## Calculated band gaps for crystals that contain silver

This table collects calculated band gaps for 8 crystals that contain silver, obtained with r2SCAN+D3(BJ) in GPAW. The calculations used crystal structures that had been relaxed beforehand with PBEsol. The mean atomic mass is taken from the formula, so it is not an output of the calculations.

| crystal | structure | band gap (eV) | mean atomic mass (u) |
|---|---|---|---|
| NaAgCl2 | R3m | 2.46 | 50 |
| AgAu | P4/mmm | 0.00 | 152 |
| CsKAgBiBr6 | F-43m | 1.51 | 97 |
| CuAgN | P-6m2 | 0.00 | 62 |
| CsKInAgCl6 | F-43m | 1.42 | 61 |
| Al2Cu2Ag2Au3 | P3m1 | 0.00 | 110 |
| In5AgS8 | F-43m | 0.48 | 67 |
| KAgCl2 | Cm | 2.43 | 54 |

Crystals with a higher mean atomic mass mostly have a smaller band gap. CsKAgBiBr6 goes against this tendency: its mean atomic mass is higher than that of CuAgN (97 u against 62 u), yet its band gap is larger (1.51 eV against 0.00 eV).

With a mean atomic mass of 62 u, CuAgN is very close to CsKInAgCl6 (61 u), but its band gap of 0.00 eV differs clearly from the 1.42 eV of CsKInAgCl6. On average, the band gap is 2.10 eV for the 3 crystals that contain chlorine and 0.40 eV for the rest.